**Shear modulus and Debye temperature of crystals of four elements**

This table contains 6 crystals of four elements. Their shear modulus and Debye temperature were not taken from experiment but calculated with PBEsol in Quantum ESPRESSO.

```
crystal             shear modulus (GPa)  elastic Debye temperature (K)
TiSiN2O (Cc)                       44.3                         546.36
ScGaCu2O4 (P-3m1)                  51.7                         455.97
Li2ZnCdAs2 (P-4m2)                 37.2                         336.84
RbKCd2F6 (Fm-3m)                   23.0                         293.38
KNaPdH4 (I-4m2)                     8.2                         235.93
Y4AsPS3 (P-6m2)                    32.8                         318.85
```

The highest shear modulus in the table is found for ScGaCu2O4 (51.7 GPa), the lowest for KNaPdH4 (8.2 GPa). A tendency is seen for the shear modulus to be higher where the Debye temperature is higher. One deviation is found for TiSiN2O and ScGaCu2O4. The Debye temperature is 546.36 K for TiSiN2O and 455.97 K for ScGaCu2O4, while the shear modulus is 44.3 GPa and 51.7 GPa, so the shear modulus of TiSiN2O is lower despite its higher Debye temperature.